In the table, 12 films with (010) faces that contain oxygen are listed together with their electron affinity, surface energy, band gap and ionisation energy, obtained from r2SCAN calculations performed in the unnamed code.

| crystal | crystal structure | film | electron affinity (eV) | surface energy (J/m²) | band gap (eV) | ionisation energy (eV) |
|---|---|---|---|---|---|---|
| CuWO4(010) | P2/c | 5.5 Å | 6.47 | 0.4 | 0.577 | 7.05 |
| SiGeO4(010) | P2_1/c | 4.4 Å | 5.11 | 1.2 | 3.967 | 9.08 |
| MgZnO2(010) | Pmc2_1 | 22.4 Å | 3.04 | 1.4 | 2.138 | 5.17 |
| Mg2ZnHgO4(010) | Amm2 | 15.9 Å | 5.04 | 0.8 | 0.774 | 5.81 |
| SnSiO4(010) | Cmmm | 12.7 Å | 5.31 | 1.4 | 2.255 | 7.56 |
| ThTi2O6(010) | C2/m | 3.8 Å | 3.44 | 0.9 | 3.809 | 7.25 |
| ZrO2(010) | P2_1/c | 7.9 Å | 1.26 | 2.6 | 2.547 | 3.80 |
| KClO3(010) | P2_1/m | 11.2 Å | 1.28 | 0.2 | 5.672 | 6.95 |
| MgVO3(010) | Cmcm | 15.2 Å | 3.75 | 0.9 | 1.462 | 5.22 |
| Cd2SiO4(010) | Pbam | 4.9 Å | 4.07 | 1.5 | 0.786 | 4.85 |
| CaO2(010) | C2/c | 7.1 Å | 1.23 | 1.4 | 3.145 | 4.38 |
| PbO2(010) | Pbcn | 8.9 Å | 7.03 | 1.1 | 0.576 | 7.61 |

The ionisation energies range from 3.80 eV for ZrO2(010) to 9.08 eV for SiGeO4(010). In general, the ionisation energy is higher where the electron affinity is larger. This does not hold for Cd2SiO4(010) compared with KClO3(010). With a larger electron affinity, 4.07 eV versus 1.28 eV, Cd2SiO4(010) nonetheless has a lower ionisation energy, 4.85 eV versus 6.95 eV. A further exception is found for Mg2ZnHgO4(010) and ThTi2O6(010): Mg2ZnHgO4(010) has the larger electron affinity (5.04 eV against 3.44 eV), yet its ionisation energy is lower than that of ThTi2O6(010) (5.81 eV against 7.25 eV). For ZrO2(010) and KClO3(010), the electron affinities agree closely (1.26 eV and 1.28 eV), while the ionisation energy is 3.80 eV for the first and 6.95 eV for the second.